### Calculated density and mean nearest-neighbour distance of elemental crystals

I have now computed density and mean nearest-neighbour distance for 13 elemental crystals with RPBE, running VASP 6.6.1, and the results are collected in the following table.

| crystal | density (g/cm³) | mean nearest-neighbour distance (Å) |
|---|---|---|
| Al (fcc) | 2.676 | 2.872 |
| Si (I4_1/amd) | 3.006 | 2.495 |
| Ge (P6_3/mmc) | 4.920 | 2.511 |
| Sn (diamond) | 5.181 | 2.913 |
| Te (Pm-3m) | 6.300 | 3.227 |
| Zn (hcp) | 6.887 | 2.721 |
| Cu (fcc) | 8.499 | 2.599 |
| Co (fcc) | 8.763 | 2.509 |
| Ag (fcc) | 9.585 | 2.979 |
| Rh (fcc) | 11.943 | 2.725 |
| Ru (hcp) | 12.019 | 2.673 |
| Au (fcc) | 17.724 | 2.966 |
| Pt (fcc) | 20.396 | 2.821 |

Te comes out with the largest mean nearest-neighbour distance in the table, 3.227 Å, while the smallest mean nearest-neighbour distance, 2.495 Å, belongs to Si. Knowing the density of a crystal here tells me little about its mean nearest-neighbour distance.